**Calculated transverse speeds of sound for crystals that contain fluorine**

For 11 crystals that contain fluorine I give here the transverse speeds of sound. The values come from my own calculations with PET-MAD-S 1.6+D3(BJ), run in UPET. The mean atomic mass in the table is not a result of the calculations. It follows directly from the formula.

```json
[
  {"crystal": "ScNbF8", "structure": "Amm2", "mean atomic mass (u)": 28.98, "transverse speed of sound (km/s)": 2.90},
  {"crystal": "YSc2F9", "structure": "P-3m1", "mean atomic mass (u)": 29.15, "transverse speed of sound (km/s)": 3.66},
  {"crystal": "Li2LuYF8", "structure": "I-4", "mean atomic mass (u)": 35.81, "transverse speed of sound (km/s)": 2.61},
  {"crystal": "NbInF8", "structure": "Amm2", "mean atomic mass (u)": 35.97, "transverse speed of sound (km/s)": 2.55},
  {"crystal": "RbCaF3", "structure": "cubic perovskite", "mean atomic mass (u)": 36.51, "transverse speed of sound (km/s)": 2.81},
  {"crystal": "Rb5KF6", "structure": "C2/m", "mean atomic mass (u)": 48.37, "transverse speed of sound (km/s)": 2.01},
  {"crystal": "CsRbSnF6", "structure": "P3m1", "mean atomic mass (u)": 50.12, "transverse speed of sound (km/s)": 1.80},
  {"crystal": "NaBiF4", "structure": "R-3m", "mean atomic mass (u)": 51.33, "transverse speed of sound (km/s)": 2.03},
  {"crystal": "Ba3SrF8", "structure": "Pm-3m", "mean atomic mass (u)": 54.30, "transverse speed of sound (km/s)": 2.51},
  {"crystal": "BaZnPF", "structure": "P4/nmm", "mean atomic mass (u)": 63.17, "transverse speed of sound (km/s)": 2.59},
  {"crystal": "AgBiF4", "structure": "R-3m", "mean atomic mass (u)": 65.47, "transverse speed of sound (km/s)": 1.91}
]
```

Where one crystal has a higher mean atomic mass than another, its transverse speed of sound is usually lower. The tendency does not hold for BaZnPF and Rb5KF6: with 63.17 u the mean atomic mass of BaZnPF is higher than the 48.37 u of Rb5KF6, while the transverse speed of sound of BaZnPF, 2.59 km/s, is higher than that of Rb5KF6, 2.01 km/s. A near match in mean atomic mass (28.98 u for ScNbF8, 29.15 u for YSc2F9) does not bring a match in transverse speed of sound, which is 2.90 km/s and 3.66 km/s respectively. The highest transverse speed of sound in the table belongs to YSc2F9 (3.66 km/s), the lowest to CsRbSnF6 (1.80 km/s).